Mean nearest-neighbour distance, lattice parameter c and density computed for crystals of space group R3

Below are the mean nearest-neighbour distance, lattice parameter c and density of 7 crystals of space group R3. The calculations used revPBE+D3(BJ) as implemented in CP2K.

| crystal | mean nearest-neighbour distance (Å) | c (Å) | density (g/cm³) |
|---|---|---|---|
| AlGa2InS6 | 2.383 | 16.57 | 4.3 |
| Mg2GeSnO6 | 1.969 | 13.90 | 5.2 |
| Al2GaInO6 | 1.913 | 13.62 | 5.6 |
| AlGa2InSe6 | 2.528 | 17.56 | 5.7 |
| AlGa2InO6 | 1.942 | 13.50 | 6.1 |
| AlGaIn2O6 | 1.967 | 13.61 | 6.5 |
| LuAl2GaO6 | 1.919 | 13.66 | 6.5 |

AlGa2InSe6 has the largest lattice parameter c in the table, 17.56 Å, and AlGa2InO6 has the smallest lattice parameter c, 13.50 Å. Compared pair by pair, the crystal whose lattice parameter c is larger usually has the larger mean nearest-neighbour distance too. Al2GaInO6 and AlGa2InO6 run counter to this tendency. The lattice parameter c of Al2GaInO6 (13.62 Å) exceeds that of AlGa2InO6 (13.50 Å), whereas the mean nearest-neighbour distance of Al2GaInO6 (1.913 Å) is smaller than that of AlGa2InO6 (1.942 Å). Likewise, the mean nearest-neighbour distance of LuAl2GaO6 is smaller than that of AlGaIn2O6 (1.919 Å against 1.967 Å), even though LuAl2GaO6 has the larger lattice parameter c, 13.66 Å against 13.61 Å. The lattice parameter c increases at every step of the series AlGa2InO6 13.50 Å, AlGa2InS6 16.57 Å, AlGa2InSe6 17.56 Å, where only one element changes down a group.